This table reports the volume per atom and density of 13 crystals of space group P6/mmm, calculated with PBE using the unnamed plane-wave code. No calculation is involved in the mean atomic mass, which follows from the composition given by the formula. The densities given here are likely slightly too low, since PBE usually gives volumes slightly larger than measured.

```
crystal    volume per atom (Å³)  mean atomic mass (u)  density (g/cm³)
Si2BiTe2                   27.2                   104              6.3
Cr                         11.8                    52              7.3
La2TaO2                    32.5                    98              5.0
GaTl2                      28.1                   159              9.4
BeS5                       18.9                    28              2.5
Lu3Pb3As2                  38.5                   162              7.0
Ti3O4                      13.8                    30              3.6
KTe2C4                     21.1                    49              3.9
Al4Ir                      22.1                    60              4.5
CuW2                       15.5                   144             15.4
ZnSnN2                     19.4                    53              4.5
SrZr2O3                    24.7                    53              3.6
NbB2                        9.3                    38              6.8
```

- There is a general tendency for the density to be higher where the mean atomic mass is higher.
- One deviation concerns La2TaO2 and Cr, where the mean atomic mass is higher for La2TaO2 (98 u, compared with 52 u for Cr) but the density of La2TaO2 (5.0 g/cm³) is lower than that of Cr (7.3 g/cm³).
- Despite its heavier atoms, La2TaO2 is less dense than Cr. The reason is the larger room each atom of La2TaO2 occupies, 32.5 Å³ compared with 11.8 Å³, since density is mean atomic mass over volume per atom.
- At the upper end of the range of density lies CuW2 with 15.4 g/cm³, and at the lower end BeS5 with 2.5 g/cm³.